Crystals of space group P-6m2 compared by volume per atom and maximum zone-centre phonon frequency without LO shift

Below you'll find volume per atom and maximum zone-centre phonon frequency without LO shift for 16 crystals of space group P-6m2. These are calculated values (PBE+D3(BJ), run in the unnamed plane-wave code).

```
crystal,volume per atom (Å³),"max. phonon at Γ, no LO shift (cm⁻¹)"
InTe,35.2,201.89
YPbPI2,41.5,345.86
GaTlS2,24.5,321.00
GaAuS2,23.1,317.25
Al4B4As3PN4,14.7,1003.42
ZnSiN2,11.5,720.35
TaMoBr2N2,15.4,606.60
NbPBr,19.4,303.20
W3MoS8,17.4,466.95
TaMoSe2S2,19.2,390.10
NaGaSeS,24.7,362.92
WMoTe2Se2,21.9,335.92
TaMoSe4,20.3,335.35
MoSn3S8,20.8,384.89
TiMoS4,17.8,445.10
TaMoTe2Se2,22.4,328.36
```

At the top end for maximum zone-centre phonon frequency without LO shift is Al4B4As3PN4 with 1003.42 cm⁻¹. At the bottom is InTe with 201.89 cm⁻¹. Going up in maximum zone-centre phonon frequency without LO shift, the volume per atom mostly goes down: a higher maximum zone-centre phonon frequency without LO shift tends to come with a smaller volume per atom. NaGaSeS doesn't fit that tendency. Its maximum zone-centre phonon frequency without LO shift is higher than that of NbPBr (362.92 cm⁻¹ against 303.20 cm⁻¹), yet its volume per atom is larger (24.7 Å³ against 19.4 Å³). The same thing happens with YPbPI2 and GaAuS2. The maximum zone-centre phonon frequency without LO shift of YPbPI2 is higher than that of GaAuS2 (345.86 cm⁻¹ vs. 317.25 cm⁻¹), yet its volume per atom is larger (41.5 Å³ vs. 23.1 Å³). For the 3 crystals that contain nitrogen, the mean maximum zone-centre phonon frequency without LO shift is 776.79 cm⁻¹. For all the others it is 349.14 cm⁻¹.